This table covers 16 crystals that contain copper. Their density and mean nearest-neighbour distance were calculated with PBEsol using SIESTA 5.4.2.

| crystal | structure | density (g/cm³) | mean nearest-neighbour distance (Å) |
|---|---|---|---|
| Cd4CuPt | P4/mmm | 9.63 | 2.692 |
| CuAuPdSn2 | P3m1 | 10.70 | 2.676 |
| CuPt2 | I4/mmm | 18.22 | 2.627 |
| Cu3Pd | Cu3Au type | 10.15 | 2.580 |
| Ni2CuAuSn4 | P2/m | 9.62 | 2.569 |
| Al2CuRu3 | P4/mmm | 8.93 | 2.564 |
| TiCu | P4/nmm | 6.70 | 2.563 |
| Cu7Pd | Fm-3m | 9.77 | 2.549 |
| ZnCu | CsCl type | 8.77 | 2.512 |
| Cu2HgSnSe4 | I-42m | 6.48 | 2.458 |
| Al2Ni3Cu | P4/mmm | 7.13 | 2.446 |
| NiCu | CsCl type | 9.33 | 2.417 |
| ZnCuS2 | P-4m2 | 4.39 | 2.265 |
| Li2VCuS4 | P-42m | 2.29 | 2.256 |
| Cu2PbO2 | I4_1/amd | 8.32 | 1.969 |
| Cu4SiSnO8 | P2/m | 6.19 | 1.927 |

In most cases, a crystal whose density is higher also has a larger mean nearest-neighbour distance. NiCu runs against this tendency: its density of 9.33 g/cm³ is higher than that of TiCu (6.70 g/cm³), yet its mean nearest-neighbour distance, 2.417 Å, is smaller than the 2.563 Å of TiCu.